The following table collects the calculated Young's modulus and elastic constant C13 of 9 crystals of space group R-3m. The calculations were carried out in UPET at the PET-OMAD-S level.

```
crystal     Young's modulus (GPa)  C13 (GPa)
Sr2AlCdHg4                   19.4      37.11
LiSbTe2                      53.2      16.46
PtSn3S8                      59.4      22.56
BaSiF6                       68.5      28.97
MgCu3                        83.6      64.27
CuScO2                       89.2     102.80
MgHfAs2                     104.9      55.37
AlCuO2                      201.3      93.31
ZrTi4N5                     385.9     184.35
```

Crystals with a higher Young's modulus tend to have a higher elastic constant C13 as well. An exception is PtSn3S8 compared with Sr2AlCdHg4. Although PtSn3S8 has the higher Young's modulus, 59.4 GPa against 19.4 GPa, its elastic constant C13 of 22.56 GPa is lower than the 37.11 GPa of Sr2AlCdHg4.